# Calculated elastic constant C33 and estimated Vickers hardness for crystals of space group I-4m2

We calculated the elastic constant C33 and estimated Vickers hardness of 7 crystals of space group I-4m2. The method was PET-OMat-S. The program was UPET. The results are collected in the table below. The mean atomic mass was not computed by the program. It is simply worked out from the formula.

\begin{tabular}{lrrr}
\hline
crystal & mean atomic mass (u) & C33 (GPa) & estimated Vickers hardness (GPa) \\
\hline
B3PN2 & 15.24 & 530 & 31.19 \\
Ga3As2N & 62.17 & 118 & 7.29 \\
Al3As2N & 40.80 & 117 & 8.28 \\
Ga3SbAs2 & 80.13 & 82 & 5.02 \\
In3As2P & 87.55 & 76 & 4.17 \\
Al2InSb2As & 81.20 & 70 & 3.90 \\
In3Sb2P & 103.16 & 62 & 3.36 \\
\hline
\end{tabular}

The estimated Vickers hardness and the elastic constant C33 tend to move together. Where the estimated Vickers hardness is higher, the elastic constant C33 is usually higher too. A few crystals may not follow this. The trend has exceptions, and Al3As2N and Ga3As2N are one example. Al3As2N has a higher estimated Vickers hardness than Ga3As2N (8.28 GPa versus 7.29 GPa). Still, the elastic constant C33 of Al3As2N is lower (117 GPa versus 118 GPa).